Computed band gap, effective electron mass and effective hole mass for crystals that contain yttrium

The 12 crystals that contain yttrium in the table below were treated with LDA (VWN) in FLEUR MaX-R8.1, and their calculated band gap, effective electron mass and effective hole mass are listed. The geometries were taken from earlier relaxations performed with PBEsol. The mean atomic mass is not a calculated quantity but follows directly from the chemical formula.

| crystal | band gap (eV) | electron mass (mₑ) | hole mass (mₑ) | mean atomic mass (u) |
|---|---|---|---|---|
| La4Y2O9 (C2/m) | 3.70 | 1.25 | 1.7 | 58 |
| YAlO3 (Imma) | 4.32 | 0.78 | 1.0 | 33 |
| YBO3 (cubic perovskite) | 3.05 | 0.54 | 0.7 | 30 |
| KYTe2 (R-3m) | 1.09 | 0.46 | 0.3 | 96 |
| YAlO3 (cubic perovskite) | 2.79 | 0.45 | 0.8 | 33 |
| CsYTe2 (R-3m) | 1.07 | 0.43 | 0.3 | 119 |
| YAlO3 (P3m1) | 2.86 | 0.39 | 1.3 | 33 |
| Y2ScInN4 (R3m) | 0.76 | 0.37 | 0.4 | 49 |
| YGa2InO6 (P-3m1) | 1.87 | 0.29 | 2.0 | 44 |
| YScInN3 (I4mm) | 0.55 | 0.27 | 0.4 | 48 |
| Y2GaN3 (I4/mmm) | 0.58 | 0.23 | 0.4 | 48 |
| YAl2InN4 (P3m1) | 1.35 | 0.22 | 0.5 | 39 |

The effective hole mass and the band gap broadly increase together across the table. The comparison of YGa2InO6 with YAlO3 (Imma) runs counter to this trend. Although YGa2InO6 has the larger effective hole mass of the two (2.0 mₑ against 1.0 mₑ), its band gap is smaller (1.87 eV against 4.32 eV). Averaged over the 6 crystals that contain oxygen, the effective hole mass is 1.2 mₑ. For the other crystals the mean is 0.4 mₑ.